We consider 10 crystals that contain titanium. Their densities of states near the Fermi level were calculated at the PW91 level with VASP and are listed in the table. Prior to these calculations, the structures were relaxed with PBE. The column for the mean atomic mass is derived from the formula rather than from the calculations.

```
crystal           DOS within 0.2 eV of the Fermi level (states/eV per atom)  mean atomic mass (u)
TiMo5 (P2/m)                                                           0.63                  87.9
ZrTiPt2Si4 (Pm)                                                        0.36                  80.2
Hf3TiN4 (C2/m)                                                         0.38                  79.9
ZrTiInN (P-6m2)                                                        0.52                  67.0
Ti2SiGe3 (C2)                                                          0.37                  57.0
Ti2Ga (P6_3/mmc)                                                       1.21                  55.2
Ti2Mo2CN (I-4m2)                                                       0.83                  52.3
Zr2TiNiSi4 (Pm)                                                        0.51                  50.2
ZrTiH2 (Pmmm)                                                          0.61                  35.3
TiVC2 (R-3m)                                                           0.43                  30.7
```

- The highest density of states near the Fermi level in the table belongs to Ti2Ga (1.21 states/eV per atom), and the lowest to ZrTiPt2Si4 (0.36 states/eV per atom).
- The data give no clear sign that the density of states near the Fermi level depends on the mean atomic mass.
- Averaged over the 3 crystals that contain silicon, the density of states near the Fermi level is 0.41 states/eV per atom. For the remaining crystals, the average is 0.66 states/eV per atom.